The table lists formation energy and mean nearest-neighbour distance for 12 crystals that contain copper, calculated with MACE-MPA-0 in MACE 0.3.16.

```
crystal            formation energy (eV/atom)  mean nearest-neighbour distance (Å)
ZrCu (R-3m)                             0.144                                2.823
CuPd5Sn2 (Pmm2)                        -0.446                                2.766
CuPt3 (Pmmm)                           -0.071                                2.699
Al4CoCu (I422)                         -0.316                                2.499
Co3NiCu4 (P4/mmm)                       0.151                                2.488
CaCuS2 (P4/mmm)                        -1.027                                2.487
CuAg2AsS4 (Aem2)                       -0.063                                2.319
KCu4O3 (P4/mmm)                        -0.499                                2.197
Gd2CuO4 (I4/mmm)                       -2.778                                2.145
MgCdCuO3 (Cm)                          -1.438                                2.010
Zn6CuO7 (R3m)                          -1.413                                1.996
CuSbTe2O8 (Pm)                         -0.961                                1.931
```

Co3NiCu4 shows the highest formation energy here (0.151 eV/atom), while Gd2CuO4 shows the lowest (-2.778 eV/atom). Where the formation energy is higher, the mean nearest-neighbour distance is usually larger too. Compared with CuPd5Sn2, Co3NiCu4 has a higher formation energy (0.151 eV/atom, -0.446 eV/atom) and still a smaller mean nearest-neighbour distance (2.488 Å, 2.766 Å).